## Point defects in crystals that contain yttrium: maximum shift of a host atom and outward shift of the neighbours

The table below covers 9 point defects in crystals that contain yttrium. For each one it gives the maximum shift of a host atom and outward shift of the neighbours as I computed them with MACE-MPA-0 in MACE 0.3.16.

| crystal | crystal structure | defect | max. shift of a host atom (Å) | mean outward shift of neighbours (Å) |
|---|---|---|---|---|
| La3YO6 | P3m1 | O vacancy (site 2 of 6), cell of 29 atoms | 0.37 | 0.11 |
| LiYO2 | P2_1/c | Li-on-Y antisite, cell of 32 atoms | 0.36 | 0.13 |
| Y2TeO2 | I4/mmm | O vacancy, cell of 24 atoms | 0.19 | 0.18 |
| YTiGe | P4/nmm | Y vacancy, cell of 23 atoms | 0.11 | 0.01 |
| YSc2InN4 | I-4m2 | Sc-on-In antisite, cell of 32 atoms | 0.09 | −0.07 |
| Y2AlSi2 | Immm | Al-on-Y antisite, cell of 35 atoms | 0.08 | −0.01 |
| YBi | rock salt | Y vacancy, cell of 31 atoms | 0.07 | −0.07 |
| YPdSb | half-Heusler | Y vacancy, cell of 23 atoms | 0.06 | −0.06 |
| Y2ScInN4 | R3m | Sc-on-In antisite, −3.6% biaxial strain in the (0001) plane, cell of 32 atoms | 0.05 | −0.04 |

I get the largest maximum shift of a host atom for the O vacancy in La3YO6, 0.37 Å, and the smallest maximum shift of a host atom for the Sc-on-In antisite in Y2ScInN4, 0.05 Å. As a rough trend, the entries with a larger outward shift of the neighbours also have a larger maximum shift of a host atom. I'd point to the Sc-on-In antisite in Y2ScInN4 and the Sc-on-In antisite in YSc2InN4 as one exception. The outward shift of the neighbours is −0.04 Å for the Sc-on-In antisite in Y2ScInN4 and −0.07 Å for the Sc-on-In antisite in YSc2InN4, while the maximum shift of a host atom is 0.05 Å for the Sc-on-In antisite in Y2ScInN4 and 0.09 Å for the Sc-on-In antisite in YSc2InN4, so the maximum shift of a host atom of the Sc-on-In antisite in Y2ScInN4 is smaller despite its larger outward shift of the neighbours. I get a mean maximum shift of a host atom of 0.31 Å for the 3 crystals that contain oxygen and 0.08 Å for all others.